### Distance to the site's neighbours, density of states near the Fermi level and change in volume per atom of point defects in crystals that contain titanium

The table below lists the distance to the site's neighbours, density of states near the Fermi level and change in volume per atom of 14 point defects in crystals that contain titanium, all calculated with PBEsol in the unnamed code.

<table>
<tr><th>crystal</th><th>crystal structure</th><th>defect</th><th>mean distance to neighbours (Å)</th><th>DOS within 0.4 eV of the Fermi level (states/eV per atom)</th><th>change in volume (%)</th></tr>
<tr><td>Ti2Si3Ge</td><td>P2</td><td>6.25% Nb</td><td>2.7100</td><td>0.327</td><td>0.3</td></tr>
<tr><td>Hf2Ti5N7</td><td>C2/m</td><td>14.3% C</td><td>2.1363</td><td>0.367</td><td>0.9</td></tr>
<tr><td>Zr2HfTi2N5</td><td>C2/m</td><td>16.7% Ta</td><td>2.1973</td><td>0.379</td><td>−0.9</td></tr>
<tr><td>Ti2AlC</td><td>P6_3/mmc</td><td>Nb-doped, cell of 32 atoms</td><td>2.1313</td><td>0.390</td><td>0.4</td></tr>
<tr><td>ZrHf4Ti2IrSi8</td><td>Pm</td><td>25% Na</td><td>2.7370</td><td>0.392</td><td>1.2</td></tr>
<tr><td>TiAl3</td><td>I4/mmm</td><td>8.33% In</td><td>2.8941</td><td>0.393</td><td>2.8</td></tr>
<tr><td>ZrTi3CrN5</td><td>I4mm</td><td>6.67% Sn</td><td>2.1620</td><td>0.400</td><td>1.4</td></tr>
<tr><td>Zr2HfTi2NbN6</td><td>Amm2</td><td>V-doped, cell of 24 atoms</td><td>2.1433</td><td>0.437</td><td>−2.6</td></tr>
<tr><td>Ti2AlN</td><td>P6_3/mmc</td><td>25% Si</td><td>2.8026</td><td>0.439</td><td>−1.7</td></tr>
<tr><td>Ti2N</td><td>I4_1/amd</td><td>Mo-doped, cell of 30 atoms</td><td>2.0892</td><td>0.499</td><td>−0.3</td></tr>
<tr><td>TiAl2</td><td>I4_1/amd</td><td>V-doped, cell of 24 atoms</td><td>2.7873</td><td>0.502</td><td>−1.1</td></tr>
<tr><td>TiSnSe</td><td>P3m1</td><td>25% In</td><td>3.1947</td><td>0.617</td><td>−0.2</td></tr>
<tr><td>Li4TiNb3</td><td>R-3m</td><td>Mn-doped, −1% biaxial strain in the (111) plane, cell of 32 atoms</td><td>2.6073</td><td>0.630</td><td>−0.1</td></tr>
<tr><td>TiCdNi</td><td>P-62m</td><td>16.7% Au</td><td>2.7994</td><td>0.880</td><td>2.4</td></tr>
</table>

At the top end of the change in volume per atom range sits TiAl3 with 8.33% In with 2.8 %, and at the bottom end sits V-doped Zr2HfTi2NbN6 with −2.6 %. There is no obvious link between change in volume per atom and density of states near the Fermi level among these crystals.